Computed electron affinity and surface energy for films that contain platinum

For 9 films that contain platinum, we calculated the electron affinity and surface energy. The calculations used PBEsol and were carried out in VASP.

| crystal | crystal structure | film | electron affinity (eV) | surface energy (J/m²) |
|---|---|---|---|---|
| PtI2(001) | P2_1/c | 10.0 Å | 5.192 | 0.47 |
| K2PtCl6(110) | Fm-3m | 13.7 Å | 5.172 | 0.11 |
| K4PdPt(11-20) | R-3m | 10.7 Å | 2.071 | 0.24 |
| PdPtSe4(001) | P2_1/c | 5.9 Å | 4.242 | 0.38 |
| K4NiPtH4(110) | P4/mmm | 8.5 Å | 2.210 | 0.24 |
| ZrPtGe(110) | half-Heusler | 10.8 Å | 3.912 | 2.11 |
| Mg2Pt3O8(0001) | R-3m | 4.8 Å | 2.779 | 0.81 |
| PdPtTe4(001) | P2_1/c | 6.6 Å | 4.625 | 0.34 |
| PtS2(001) | Pnnm | 3.7 Å | 4.000 | 0.11 |

Knowing the surface energy of a crystal here says little about its electron affinity.